In VASP 6.6.1, with r2SCAN, the band gap, density and volume per atom were calculated for 12 crystals that contain cadmium, and the table reports the results. Unlike the other columns, the mean atomic mass comes from the formula rather than from the calculations.

| crystal | structure | band gap (eV) | density (g/cm³) | volume per atom (Å³) | mean atomic mass (u) |
|---|---|---|---|---|---|
| Cd6Te3Se2S | C2/m | 0.00 | 6.755 | 25.55 | 103.9 |
| Nb2Cd3Sb4 | P-43m | 0.00 | 6.378 | 29.22 | 112.2 |
| Cd2SeS | P-6m2 | 0.71 | 6.340 | 21.99 | 84.0 |
| Cd2SeS | Pmc2_1 | 1.30 | 5.135 | 27.15 | 84.0 |
| SrCd | CsCl type | 0.00 | 5.033 | 33.00 | 100.0 |
| MgCd3Se4 | P-43m | 1.56 | 4.988 | 28.19 | 84.7 |
| Cd4SeS3 | Cm | 1.39 | 4.931 | 26.30 | 78.1 |
| ZnCd2SeS2 | P3m1 | 1.12 | 4.893 | 24.51 | 72.2 |
| CdCu2SnS4 | I-4 | 0.29 | 4.760 | 21.21 | 60.8 |
| MgCdS2 | P4/mmm | 0.71 | 4.356 | 19.14 | 50.2 |
| Mg3CdSeS3 | R3m | 2.94 | 3.105 | 24.10 | 45.1 |
| Al2CdS4 | I-4 | 3.38 | 3.080 | 22.69 | 42.1 |

Of all entries, SrCd shows the largest volume per atom and MgCdS2 the smallest, with 33.00 Å³ and 19.14 Å³ respectively. Taken over the whole table, a higher mean atomic mass is mostly found together with a larger volume per atom. With a volume per atom of 24.51 Å³, ZnCd2SeS2 exceeds Cd2SeS (P-6m2) (21.99 Å³) in this respect, yet the mean atomic mass of ZnCd2SeS2, 72.2 u, is lower than that of Cd2SeS (P-6m2), 84.0 u.